## Crystals that contain niobium: calculated density of states near the Fermi level and Fermi velocity

The density of states near the Fermi level and Fermi velocity shown here for 7 crystals that contain niobium were obtained by calculation, with optB88-vdW as the method and CP2K 2026.2 as the program. For the structures themselves we relied on a previous relaxation with PBE. The mean atomic mass is not a calculated result. It follows directly from the formula.

| crystal | structure | DOS within 0.2 eV of the Fermi level (states/eV per atom) | mean Fermi velocity (×10⁵ m/s) | mean atomic mass (u) |
|---|---|---|---|---|
| NbN | NiAs type | 0.200 | 4.61 | 53 |
| HfNbN2 | P-6m2 | 0.348 | 4.51 | 75 |
| ZrNbN2 | P-6m2 | 0.390 | 4.16 | 53 |
| NbNi3 | I4/mmm | 0.437 | 3.95 | 67 |
| TaNbCN | P3m1 | 0.619 | 3.51 | 75 |
| NbSiC2 | R3m | 0.480 | 3.29 | 36 |
| ScHf2Nb | Pmm2 | 0.947 | 2.91 | 124 |

No crystal in the table exceeds NbN in Fermi velocity, which reaches 4.61 ×10⁵ m/s there, and none falls below ScHf2Nb, at 2.91 ×10⁵ m/s. The density of states near the Fermi level and the Fermi velocity tend to run against each other. Where the density of states near the Fermi level is higher, the Fermi velocity is mostly lower. One exception is TaNbCN compared with NbSiC2. Although the density of states near the Fermi level of TaNbCN is higher, at 0.619 states/eV per atom against 0.480 states/eV per atom, its Fermi velocity of 3.51 ×10⁵ m/s is higher than the 3.29 ×10⁵ m/s of NbSiC2. Grouping by whether they contain nitrogen, we find a mean Fermi velocity of 4.20 ×10⁵ m/s for the 4 that do and 3.38 ×10⁵ m/s for those that do not.